Crystals of space group Amm2: mean nearest-neighbour distance, transverse speed of sound, Poisson's ratio and minimum optical phonon frequency

The 7 crystals of space group Amm2 in this table are compared by mean nearest-neighbour distance, transverse speed of sound, Poisson's ratio and minimum optical phonon frequency. The calculations used PET-OMat-S and were run in UPET 0.3.1.

```json
[
  {"crystal": "Ni2CuSn", "mean nearest-neighbour distance (Å)": 2.570, "transverse speed of sound (km/s)": 2.348, "Poisson's ratio": 0.34, "min. optical phonon at Γ (cm⁻¹)": 80},
  {"crystal": "Co5RhMo2", "mean nearest-neighbour distance (Å)": 2.513, "transverse speed of sound (km/s)": 3.413, "Poisson's ratio": 0.28, "min. optical phonon at Γ (cm⁻¹)": 119},
  {"crystal": "MnCoB2", "mean nearest-neighbour distance (Å)": 1.980, "transverse speed of sound (km/s)": 4.302, "Poisson's ratio": 0.28, "min. optical phonon at Γ (cm⁻¹)": 226},
  {"crystal": "Zr3Ta2CN4", "mean nearest-neighbour distance (Å)": 2.267, "transverse speed of sound (km/s)": 3.675, "Poisson's ratio": 0.27, "min. optical phonon at Γ (cm⁻¹)": 69},
  {"crystal": "Ba2AlSb", "mean nearest-neighbour distance (Å)": 3.247, "transverse speed of sound (km/s)": 1.823, "Poisson's ratio": 0.27, "min. optical phonon at Γ (cm⁻¹)": 67},
  {"crystal": "La2AlSi", "mean nearest-neighbour distance (Å)": 2.885, "transverse speed of sound (km/s)": 2.532, "Poisson's ratio": 0.24, "min. optical phonon at Γ (cm⁻¹)": 77},
  {"crystal": "TaNb2CN2", "mean nearest-neighbour distance (Å)": 2.243, "transverse speed of sound (km/s)": 4.439, "Poisson's ratio": 0.23, "min. optical phonon at Γ (cm⁻¹)": 178}
]
```

Ba2AlSb has the largest mean nearest-neighbour distance in the table (3.247 Å). The smallest mean nearest-neighbour distance is found for MnCoB2 (1.980 Å). There is a general tendency for the mean nearest-neighbour distance to be smaller where the transverse speed of sound is higher. The tendency does not hold for La2AlSi and Ni2CuSn. The transverse speed of sound of La2AlSi, 2.532 km/s, is higher than that of Ni2CuSn, 2.348 km/s, but its mean nearest-neighbour distance, 2.885 Å, is larger than the 2.570 Å of Ni2CuSn.